**Worked example with crystals of three elements and their density, mean nearest-neighbour distance and maximum zone-centre phonon frequency without LO shift**

In this example we computed the density, mean nearest-neighbour distance and maximum zone-centre phonon frequency without LO shift of 13 crystals of three elements. Every calculation used PET-MAD-S 1.6 and was run in UPET.

| crystal | density (g/cm³) | mean nearest-neighbour distance (Å) | max. phonon at Γ, no LO shift (cm⁻¹) |
|---|---|---|---|
| W3MoO12 (Amm2) | 6.226 | 1.81 | 1020.69 |
| GaCdB4 (Pmmm) | 5.937 | 2.05 | 766.95 |
| W3MoSi8 (Immm) | 9.066 | 2.59 | 445.76 |
| ZrVSi2 (Pmmm) | 5.300 | 2.65 | 415.26 |
| AlCuTe2 (R3m) | 5.214 | 2.57 | 373.33 |
| Y3Si2F (P-4m2) | 4.001 | 2.61 | 337.16 |
| KIn9Co2 (P6/mmm) | 7.046 | 2.78 | 263.42 |
| ZnCd3Se4 (Cmmm) | 6.695 | 2.66 | 232.66 |
| Au2PdPt (P2/m) | 17.738 | 2.83 | 183.85 |
| Pt5SnPb (P4/mmm) | 16.995 | 2.81 | 170.00 |
| Ca2Sn3Pb3 (P-4m2) | 7.746 | 3.40 | 161.93 |
| Cs3RbF4 (Im-3m) | 5.041 | 3.11 | 152.46 |
| CdSn5Se6 (C2/m) | 6.106 | 2.90 | 144.04 |

The largest mean nearest-neighbour distance in the table belonged to Ca2Sn3Pb3, with 3.40 Å, and the smallest to W3MoO12, with 1.81 Å. As a rule, a higher maximum zone-centre phonon frequency without LO shift went along with a smaller mean nearest-neighbour distance in this table. The rule was a tendency, and it had exceptions. The trend breaks for Ca2Sn3Pb3 and CdSn5Se6. Although the maximum zone-centre phonon frequency without LO shift of Ca2Sn3Pb3 is higher (161.93 cm⁻¹, compared with 144.04 cm⁻¹ for CdSn5Se6), the mean nearest-neighbour distance of Ca2Sn3Pb3 is larger (3.40 Å, compared with 2.90 Å).